Listed here are 7 crystals that contain sulfur together with their density of states near the Fermi level, Fermi velocity and volume per atom. The calculations used rev-vdW-DF2 as implemented in VASP 6.6.1. Only the mean atomic mass is not calculated. It is fixed by the formula.

| crystal | DOS within 0.2 eV of the Fermi level (states/eV per atom) | mean Fermi velocity (×10⁵ m/s) | volume per atom (Å³) | mean atomic mass (u) |
|---|---|---|---|---|
| HgSnTeS (Amm2) | 0.3 | 7.08 | 26.566 | 119.7 |
| AsS (NiAs type) | 0.5 | 8.62 | 18.828 | 53.5 |
| CrPtTeS (R3m) | 0.5 | 3.72 | 22.024 | 101.7 |
| AsS (zinc blende) | 0.6 | 6.77 | 26.054 | 53.5 |
| TiS2 (R3m) | 0.7 | 1.44 | 18.826 | 37.3 |
| CuS (wurtzite) | 0.8 | 4.27 | 17.383 | 47.8 |
| Ni2SeS (P4mm) | 1.2 | 3.15 | 16.969 | 57.1 |

As a rule, the entries with a larger volume per atom are those with a lower density of states near the Fermi level. Compare AsS (zinc blende) with AsS (NiAs type). AsS (zinc blende) has the larger volume per atom, 26.054 Å³ against 18.828 Å³, and still its density of states near the Fermi level of 0.6 states/eV per atom is higher than the 0.5 states/eV per atom of AsS (NiAs type).